Crystals that contain lanthanum and their computed effective hole mass and band gap

The effective hole mass and band gap shown in the table for 16 crystals that contain lanthanum are not measured but computed, using PBEsol as implemented in CP2K. The structures used here were not relaxed with the same method but had been relaxed beforehand with r2SCAN. Unlike the other columns, the mean atomic mass is not computed from the calculations. It is fixed by the formula alone.

```json
[
  {"crystal": "LaTeF", "structure": "P6_3mc", "hole mass (mₑ)": 0.8, "mean atomic mass (u)": 95, "band gap (eV)": 1.392},
  {"crystal": "LaLuTa2O8", "structure": "P2", "hole mass (mₑ)": 2.5, "mean atomic mass (u)": 67, "band gap (eV)": 3.979},
  {"crystal": "LaInSe3", "structure": "Pnma", "hole mass (mₑ)": 0.4, "mean atomic mass (u)": 98, "band gap (eV)": 0.877},
  {"crystal": "LaHfNO2", "structure": "I2_12_12_1", "hole mass (mₑ)": 1.2, "mean atomic mass (u)": 73, "band gap (eV)": 2.341},
  {"crystal": "LaZrNO2", "structure": "I2_12_12_1", "hole mass (mₑ)": 1.2, "mean atomic mass (u)": 55, "band gap (eV)": 2.119},
  {"crystal": "LaTiAlPbO6", "structure": "F-43m", "hole mass (mₑ)": 0.9, "mean atomic mass (u)": 52, "band gap (eV)": 2.505},
  {"crystal": "LaLuAl2O6", "structure": "P-3m1", "hole mass (mₑ)": 1.7, "mean atomic mass (u)": 46, "band gap (eV)": 3.185},
  {"crystal": "LaTiNO2", "structure": "Pmma", "hole mass (mₑ)": 0.4, "mean atomic mass (u)": 47, "band gap (eV)": 0.699},
  {"crystal": "LaAl2BiO6", "structure": "R32", "hole mass (mₑ)": 1.7, "mean atomic mass (u)": 50, "band gap (eV)": 2.504},
  {"crystal": "LaScAl2O6", "structure": "P-3m1", "hole mass (mₑ)": 1.5, "mean atomic mass (u)": 33, "band gap (eV)": 3.344},
  {"crystal": "LaMgScO4", "structure": "P4/nmm", "hole mass (mₑ)": 1.9, "mean atomic mass (u)": 39, "band gap (eV)": 2.041},
  {"crystal": "LaYNb2O8", "structure": "P2", "hole mass (mₑ)": 1.9, "mean atomic mass (u)": 45, "band gap (eV)": 3.353},
  {"crystal": "KLaZrSnO6", "structure": "P-42c", "hole mass (mₑ)": 1.5, "mean atomic mass (u)": 48, "band gap (eV)": 2.980},
  {"crystal": "LaYAl2O6", "structure": "P-3m1", "hole mass (mₑ)": 1.5, "mean atomic mass (u)": 38, "band gap (eV)": 3.415},
  {"crystal": "LaScSe3", "structure": "Pnma", "hole mass (mₑ)": 0.3, "mean atomic mass (u)": 84, "band gap (eV)": 1.302},
  {"crystal": "LaYTa2O8", "structure": "C2", "hole mass (mₑ)": 2.0, "mean atomic mass (u)": 60, "band gap (eV)": 3.990}
]
```

The effective hole mass ranges from 0.3 mₑ for LaScSe3 up to 2.5 mₑ for LaLuTa2O8, so these two crystals mark the smallest and the largest effective hole mass in the table. On the whole, the effective hole mass and the band gap rise together: where the effective hole mass is larger, the band gap is mostly larger too, with some exceptions. LaMgScO4 and LaScAl2O6 run against this tendency. LaMgScO4 has the larger effective hole mass (1.9 mₑ against 1.5 mₑ), while its band gap of 2.041 eV is smaller than the 3.344 eV of LaScAl2O6. If we separate out the 13 crystals that contain oxygen, their mean effective hole mass is 1.5 mₑ, while the others average 0.5 mₑ.